### Shortest interatomic distance and band gap calculated for crystals that contain cadmium

For 19 crystals that contain cadmium, the shortest interatomic distance and band gap were computed at the PBEsol level with the unnamed code. The results are collected in the table.

| crystal | structure | shortest distance (Å) | band gap (eV) |
|---|---|---|---|
| CdF2 | fluorite | 2.33 | 2.94 |
| CdTe | rock salt | 3.00 | 0.00 |
| Cd2SnO4 | Pbam | 2.06 | 0.48 |
| CdCu2GeSe4 | I-42m | 2.38 | 0.00 |
| Al2CdS4 | I-4 | 2.26 | 2.82 |
| CdIn2Te4 | I-4 | 2.80 | 0.80 |
| CdTe | wurtzite | 2.81 | 0.69 |
| CdGa2Se4 | I-4 | 2.42 | 1.37 |
| CdSe | zinc blende | 2.63 | 0.48 |
| CdTiO3 | R-3 | 1.88 | 3.02 |
| BaCd2P2 | P-3m1 | 2.64 | 0.77 |
| Ti2CdC | P6_3/mmc | 2.09 | 0.00 |
| CdGeAs2 | chalcopyrite | 2.45 | 0.13 |
| CdGa2Te4 | I-4 | 2.63 | 1.13 |
| Cd3As2 | Pn-3m | 2.74 | 0.00 |
| CdO | rock salt | 2.35 | 0.00 |
| CdSiP2 | chalcopyrite | 2.25 | 1.24 |
| CdI2 | CdI2 type | 2.95 | 2.17 |
| CdTe | P3_121 | 2.83 | 0.10 |

The band gap and the shortest interatomic distance do not appear to be related in any clear way here.